The table below lists 12 crystals of the Cu3Au type. For each crystal it gives the lattice parameter a, shear modulus and product of resistivity and mean free path. All values were calculated with PBE in VASP 6.6.1.

```
crystal  a (Å)  shear modulus (GPa)  resistivity × mean free path (×10⁻¹⁶ Ω m²)
Co3Tc    3.567                  135                                        5.43
Ni3Rh    3.618                   91                                        5.08
CoTc3    3.768                  141                                        5.32
TiRh3    3.847                  127                                        6.98
NiPt3    3.876                   83                                        4.50
TaRh3    3.892                  153                                        9.92
NiW3     3.905                   81                                        6.65
ZnPt3    3.928                   69                                        6.85
PdPt3    3.957                   59                                        4.21
PtW3     3.989                  121                                        6.28
CoAu3    4.053                   17                                        9.37
Pt3Pb    4.129                   45                                       36.43
```

The lattice parameter a and the shear modulus tend to move in opposite directions. Where the lattice parameter a is larger, the shear modulus is usually lower. A few crystals may not follow this. Not every crystal follows this trend. Compare TaRh3 with Ni3Rh. TaRh3 has the larger lattice parameter a of the two, 3.892 Å against 3.618 Å. Yet its shear modulus is higher, 153 GPa against 91 GPa. TaRh3 and NiW3 make an instructive pair. The lattice parameter a is 3.892 Å for TaRh3 and 3.905 Å for NiW3. The shear modulus, however, is 153 GPa for TaRh3 and 81 GPa for NiW3. Which crystal has the highest shear modulus? The answer is TaRh3, with 153 GPa. The lowest shear modulus is found for CoAu3, with 17 GPa.